We report here the maximum gap near the Fermi level and maximum shift of a host atom of 14 point defects in crystals that contain sulfur. Each value comes from a PBE+D3(BJ) calculation run in the unnamed plane-wave code.

```
crystal      crystal structure                                                                              defect  max. gap near the Fermi level (eV)  max. shift of a host atom (Å)
Mo4Se5S3                    Cm                                           S vacancy (site 3 of 3), cell of 23 atoms                               0.293                          0.079
In2SeS                      Cm                                          Se vacancy (site 2 of 4), cell of 31 atoms                               0.510                          0.394
W4SeS7                    P3m1                                                    S interstitial, cell of 49 atoms                               0.518                          1.550
Al2SeS                   P-6m2                                                  Al-on-S antisite, cell of 72 atoms                               0.549                          0.490
Zr2Sn2Se5S3                 Cm                                 Zr vacancy (next to 2 S and 4 Se), cell of 23 atoms                               0.662                          1.263
WMo3Se3S5                   Pm                                 Se vacancy (next to 2 Mo and 1 W), cell of 23 atoms                               0.358                          0.060
Mo4TeSe4S3                  Cm                                    Se-on-S antisite (site 3 of 3), cell of 24 atoms                               0.574                          0.022
Ga3InSe3S                 P3m1                 S vacancy, +2% biaxial strain in the (0001) plane, cell of 31 atoms                               0.454                          0.080
WMoS4                    P-6m2                                                   Li interstitial, cell of 25 atoms                               0.752                          0.079
BiSb3Te4S2                 R3m                                   Bi-on-Te antisite (site 3 of 4), cell of 30 atoms                               0.409                          0.203
WMo3SeS7                  P3m1                                                  Mo-on-W antisite, cell of 48 atoms                               0.579                          0.006
Hf3Se5S                     Cm                                 Hf vacancy (next to 1 S and 5 Se), cell of 26 atoms                               0.528                          0.210
BiSbS3                  P2_1/m                                                        Sb vacancy, cell of 29 atoms                               0.791                          0.287
Ga2In2Se3S                P3m1  Se vacancy (site 2 of 3), +1% biaxial strain in the (0001) plane, cell of 31 atoms                               0.313                          0.138
```

No clear connection between the maximum gap near the Fermi level and the maximum shift of a host atom can be seen in these data. A similar maximum gap near the Fermi level does not imply a similar maximum shift of a host atom here. For the S interstitial in W4SeS7 the maximum gap near the Fermi level is 0.518 eV and the maximum shift of a host atom 1.550 Å, for the Hf vacancy in Hf3Se5S the maximum gap near the Fermi level is 0.528 eV and the maximum shift of a host atom 0.210 Å.